We calculated the minimum direct gap and electron affinity for 9 films with (010) faces using HSE06@PBE in GPAW 26.7.0, and the results are gathered in the table. Structures were relaxed with PBEsol first, and the properties were then calculated on those fixed structures with a different method.

```
crystal         crystal structure    film  minimum direct gap (eV)  electron affinity (eV)
NaBiS2(010)                  Fdd2  11.6 Å                      1.4                    3.80
AlGaInAs3(010)                 Cm   6.2 Å                      1.4                    4.55
AlGaInN3(010)                  Cm   9.7 Å                      2.5                    3.98
NaLiS2(010)                  C2/m   9.2 Å                      2.7                    3.15
InBiS3(010)                P2_1/m   3.9 Å                      3.1                    3.47
HfSnO4(010)                P2_1/m   6.9 Å                      4.5                    3.63
MgSiN2(010)                Pna2_1  16.2 Å                      4.6                    2.08
SiO2(010)                  Pna2_1  10.6 Å                      5.7                    3.77
ZrHfO4(010)                P2_1/m   3.4 Å                      6.3                    2.15
```

The minimum direct gap mostly runs against the electron affinity. Crystals whose electron affinity is larger generally show a smaller minimum direct gap. Compare SiO2(010) with NaLiS2(010). The electron affinity is 3.77 eV for SiO2(010) and 3.15 eV for NaLiS2(010), so SiO2(010) has the larger electron affinity. Even so, its minimum direct gap is larger: 5.7 eV against 2.7 eV. NaBiS2(010) and SiO2(010) have nearly the same electron affinity (3.80 eV and 3.77 eV), but their minimum direct gaps differ clearly: 1.4 eV against 5.7 eV. The largest electron affinity in the table belongs to AlGaInAs3(010), at 4.55 eV. At the other end, MgSiN2(010) has the smallest electron affinity, at 2.08 eV.